Lithium interstitials, with calculated defect formation energy and maximum shift of a host atom

Using the unnamed code and LDA, the defect formation energy and maximum shift of a host atom were calculated for 6 lithium interstitials. The results are tabulated below.

| crystal | crystal structure | defect | defect formation energy (eV) | max. shift of a host atom (Å) |
|---|---|---|---|---|
| Al3GaO6 | R3 | Li interstitial, cell of 41 atoms | 2.179 | 0.300 |
| Y2O3 | R-3c | Li interstitial, cell of 31 atoms | 1.859 | 0.347 |
| Na3ClO | Pm-3m | Li interstitial, cell of 41 atoms | 1.534 | 0.473 |
| Ba2I2O | Ibam | Li interstitial, cell of 31 atoms | 1.012 | 0.234 |
| Sc3Al3GaIn4BN12 | P3 | Li interstitial, cell of 25 atoms | 0.773 | 0.231 |
| MnMoO4 | P2/c | Li interstitial, cell of 25 atoms | -1.870 | 0.148 |

Of all entries, the Li interstitial in Al3GaO6 shows the highest defect formation energy (2.179 eV). At the other end stands the Li interstitial in MnMoO4, with -1.870 eV. There is a general tendency for the maximum shift of a host atom to increase along with the defect formation energy, with some departures from it. The Li interstitial in Al3GaO6 and the Li interstitial in Na3ClO run counter to this tendency. The Li interstitial in Al3GaO6 has the higher defect formation energy of the two, 2.179 eV against 1.534 eV, but a smaller maximum shift of a host atom, 0.300 Å against 0.473 Å.